**Calculated elastic constant C33 and elastic constant C13 for a set of crystals of three elements**

This table gives calculated values of the elastic constant C33 and elastic constant C13 for 13 crystals of three elements. The calculations used MACE-MPA-0 and were carried out in MACE 0.3.16.

| crystal | structure | C33 (GPa) | C13 (GPa) |
|---|---|---|---|
| MgWN2 | P6_3/mmc | 260.38 | 60 |
| Al5Sb4As | I-4 | 78.75 | 43 |
| InCuAg | P3m1 | 106.29 | 50 |
| MgZn2P2 | P-3m1 | 111.73 | 46 |
| CoNiW2 | P4/mmm | 452.92 | 185 |
| CdSnP2 | R3m | 87.72 | 32 |
| Ge4Te3Se | P4/mmm | 143.90 | 6 |
| Fe6Ge2B | P-62m | 221.21 | 128 |
| CaIn2Si2 | P4mm | 37.54 | 22 |
| Hf3Sn3N8 | R-3m | 274.23 | 89 |
| Mn3Al5Ag2 | P4/mmm | 125.94 | 91 |
| Zn4Bi3Sb | P-6m2 | 67.24 | 45 |
| AlPS4 | I-4 | 43.12 | 21 |

A higher elastic constant C33 is, for the most part, accompanied by a higher elastic constant C13. A counterexample is provided by Ge4Te3Se and Zn4Bi3Sb. With an elastic constant C33 of 143.90 GPa, Ge4Te3Se exceeds the 67.24 GPa of Zn4Bi3Sb in this respect, yet its elastic constant C13 is lower: 6 GPa, as opposed to 45 GPa for Zn4Bi3Sb. The highest elastic constant C13 in the table belongs to CoNiW2, with 185 GPa. The lowest elastic constant C13 is that of Ge4Te3Se, with 6 GPa.